# Table of maximum gap near the Fermi level and maximum shift of a host atom for point defects in crystals that contain germanium

All values in the following table come from PBE calculations in CP2K and give the maximum gap near the Fermi level and maximum shift of a host atom of 14 point defects in crystals that contain germanium.

```
crystal      crystal structure                                               defect  max. gap near the Fermi level (eV)  max. shift of a host atom (Å)
Si3Ge4Sn                  Pmm2   Sn-on-Ge antisite (next to 4 Si), cell of 32 atoms                                0.23                           0.14
Si13Ge3                     Cm         Si vacancy (site 11 of 13), cell of 31 atoms                                0.29                           0.82
SiGeO4                      Pc                     H interstitial, cell of 25 atoms                                3.41                           0.30
Mg2GeO4                   Imma            O vacancy (site 4 of 4), cell of 27 atoms                                2.04                           0.15
SiGe               zinc blende                     H interstitial, cell of 33 atoms                                0.56                           0.53
GeSnO4                  Pmn2_1                  Sn-on-Ge antisite, cell of 24 atoms                                0.58                           0.13
Cs4TiGeCl12               R-3m                     O interstitial, cell of 37 atoms                                1.97                           1.09
GeO2                  P4_2/mnm                          O vacancy, cell of 23 atoms                                1.02                           0.11
SiGeSn2O8                 Cmm2            O vacancy (site 4 of 4), cell of 23 atoms                                1.22                           0.61
ZrTi2GeO8                   Pm    Ge-on-Ti antisite (site 2 of 2), cell of 24 atoms                                3.06                           0.14
Si3Ge                      R3m                     F interstitial, cell of 33 atoms                                0.75                           0.31
CaGaGeH                   P3m1                     H interstitial, cell of 37 atoms                                0.25                           0.15
Si2GeN4                 P2_1/m    Ge-on-Si antisite (site 2 of 2), cell of 28 atoms                                3.51                           0.09
Zr2SiGeO8                P-4m2  O vacancy (next to 1 Ge and 1 Zr), cell of 23 atoms                                3.75                           0.42
```

We could not find any clear connection between the maximum gap near the Fermi level and the maximum shift of a host atom in these crystals. The maximum shift of a host atom ranges from 0.09 Å for the Ge-on-Si antisite in Si2GeN4 up to 1.09 Å for the O interstitial in Cs4TiGeCl12.